The following table gives the band gaps for 10 crystals with the half-Heusler structure. These values come from PBEsol calculations carried out in FLEUR MaX-R8.1. Prior to these calculations, the structures were relaxed with r2SCAN. The mean atomic mass follows from the formula alone and does not depend on the calculations.

| crystal | band gap (eV) | mean atomic mass (u) |
|---|---|---|
| LiAlSi | 0.0 | 21 |
| CoSiGe | 0.0 | 53 |
| AlCoAg | 0.0 | 65 |
| TiCuMo | 0.0 | 69 |
| NbRhGe | 0.6 | 89 |
| PtSiGe | 0.0 | 99 |
| TiPtGe | 0.9 | 105 |
| VFeBi | 0.3 | 105 |
| YNiBi | 0.2 | 119 |
| HfCoBi | 1.0 | 149 |

- The mean atomic mass mostly increases together with the band gap.
- NbRhGe departs from this trend. Its band gap is larger than that of YNiBi (0.6 eV against 0.2 eV), yet its mean atomic mass is lower (89 u against 119 u).
- Separating the 3 crystals that contain silicon from the rest gives a mean band gap of 0.0 eV for this group and 0.4 eV for the remainder.